**Calculated density of states near the Fermi level and lattice parameter a of crystals of the Cu3Au type**

Here we compare 9 crystals of the Cu3Au type in terms of their density of states near the Fermi level and lattice parameter a. The values were computed with WC, using Quantum ESPRESSO. The mean atomic mass column needs no calculation, since it is fixed by the formula of each crystal.

| crystal | DOS within 0.2 eV of the Fermi level (states/eV per atom) | a (Å) | mean atomic mass (u) |
|---|---|---|---|
| Cu3Au | 0.255 | 3.7137 | 96.9 |
| MgIn3 | 0.392 | 4.5815 | 92.2 |
| Ti3Au | 1.586 | 4.0233 | 85.1 |
| TaPd3 | 1.617 | 3.9284 | 125.1 |
| Ag3Au | 0.263 | 4.0656 | 130.1 |
| FePt3 | 1.084 | 3.8678 | 160.3 |
| TaRu3 | 1.102 | 3.8624 | 121.0 |
| Nb3Sn | 1.006 | 4.1861 | 99.4 |
| TiZn3 | 0.777 | 3.8519 | 61.0 |

No clear connection between the mean atomic mass and the lattice parameter a emerges from these data.